Calculated net spin moment per atom and density of states near the Fermi level for films with (0001) faces that contain cobalt

The table below gives the net spin moment per atom and density of states near the Fermi level for 13 films with (0001) faces that contain cobalt. All numbers come from PBE calculations run in FLEUR. A relaxation with PBEsol was done first. The calculations here use the resulting structures.

| crystal | crystal structure | film | net moment per atom (μB) | DOS within 0.2 eV of the Fermi level (states/eV per atom) |
|---|---|---|---|---|
| Co3Ru(0001) | P6_3/mmc | 8.0 Å | 0.99 | 1.82 |
| Co2Rh3(0001) | – | 11 Å, Co at the surface | 0.94 | 1.62 |
| CoRu(0001) | – | 9 Å, Co at the surface | 0.79 | 1.32 |
| FeCo2(0001) | – | 12 Å, Co at the surface | 1.94 | 1.26 |
| FeCo(0001) | – | 8 Å, Fe at the surface | 2.03 | 1.21 |
| GaCo3(0001) | P6_3/mmc | 8.1 Å | 1.06 | 1.20 |
| Co3Ni2(0001) | – | 10 Å, Ni at the surface | 1.26 | 1.18 |
| Co3Pd2(0001) | – | 10 Å, Pd at the surface | 1.09 | 1.06 |
| CoPd(0001) | – | 8 Å, Pd at the surface | 0.93 | 1.00 |
| FeCoPd(0001) | – | 12 Å, Pd at the surface | 1.51 | 0.85 |
| Co(0001) | hcp | 17.8 Å | 1.62 | 0.83 |
| Co3Cu2(0001) | – | 10 Å, Cu at the surface | 0.96 | 0.80 |
| CoCu(0001) | – | 8 Å, Cu at the surface | 0.78 | 0.53 |

Of all crystals in the table, FeCo(0001) has the largest net spin moment per atom, at 2.03 μB. CoCu(0001) has the smallest net spin moment per atom, at 0.78 μB. Knowing the net spin moment per atom of a crystal in this table does not help much to guess its density of states near the Fermi level. I split the table into two groups. The 3 crystals that contain iron have a mean net spin moment per atom of 1.83 μB. For the rest, the mean is 1.04 μB. Compare CoRu(0001) and CoCu(0001). Their net spin moment per atom is almost the same, 0.79 μB and 0.78 μB. Their density of states near the Fermi level is not, with 1.32 states/eV per atom for CoRu(0001) and 0.53 states/eV per atom for CoCu(0001).